This table brings together the mean nearest-neighbour distances of 17 crystals of space group P3m1. The numbers come from calculations with PBEsol in GPAW 26.7.0. Unlike the other columns, the mean atomic mass is taken straight from the formula.

| crystal | mean atomic mass (u) | mean nearest-neighbour distance (Å) |
|---|---|---|
| GaAl3N4 | 26 | 1.908 |
| Ti3Al3C4 | 27 | 2.055 |
| B3AsP2 | 28 | 1.969 |
| Ti3Nb3Al2C4 | 44 | 2.251 |
| V4WCN4 | 46 | 2.069 |
| Be2Cd4Se3S3 | 67 | 2.368 |
| Mg3Te2Se | 68 | 2.675 |
| Zn4TeSe2S | 72 | 2.421 |
| Zn4Te2SeS | 78 | 2.462 |
| ZnHgSeO | 90 | 2.232 |
| Al2In4Sb3As3 | 92 | 2.624 |
| Cu2AgSn2 | 94 | 2.633 |
| Ag2ICl | 95 | 2.619 |
| AgRh | 105 | 2.683 |
| GePb2C | 125 | 2.427 |
| GePb2Te3 | 145 | 3.065 |
| LaYScTl9 | 176 | 3.211 |

At the top of the range, the mean nearest-neighbour distance of LaYScTl9 is largest, at 3.211 Å. At the bottom sits GaAl3N4, with 1.908 Å. Sorting the table by mean nearest-neighbour distance shows that the mean atomic mass mostly increases along with it, in the sense that a larger mean nearest-neighbour distance tends to go with a higher mean atomic mass. Not every crystal fits, though. Mg3Te2Se has a mean nearest-neighbour distance of 2.675 Å against 2.427 Å for GePb2C, but its mean atomic mass, at 68 u, is lower than the 125 u of GePb2C.